The table below covers 12 crystals of space group P4/nmm. Its columns give the net spin moment per atom, mean nearest-neighbour distance and density of states near the Fermi level. None of these values was measured. They come from PBEsol calculations in GPAW.

```
crystal	net moment per atom (μB)	mean nearest-neighbour distance (Å)	DOS within 0.2 eV of the Fermi level (states/eV per atom)
YFeAsO	0.1	2.26	0.5
MnCdBi2	0.0	2.99	0.7
YMnSi	0.6	2.57	0.8
FeCo	2.0	2.43	0.8
AlCo	0.5	2.40	0.8
CoPdGe	0.2	2.38	1.0
Fe2As	1.1	2.37	1.0
VNiPd	0.3	2.46	1.0
FeRu	1.1	2.50	1.1
NiCu	0.2	2.45	1.1
VMnAs	0.7	2.46	1.1
NiPd	0.5	2.50	1.4
```

The largest mean nearest-neighbour distance belongs to MnCdBi2 (2.99 Å). The smallest mean nearest-neighbour distance belongs to YFeAsO (2.26 Å). The mean nearest-neighbour distance and the density of states near the Fermi level do not follow each other in any clear way in this set.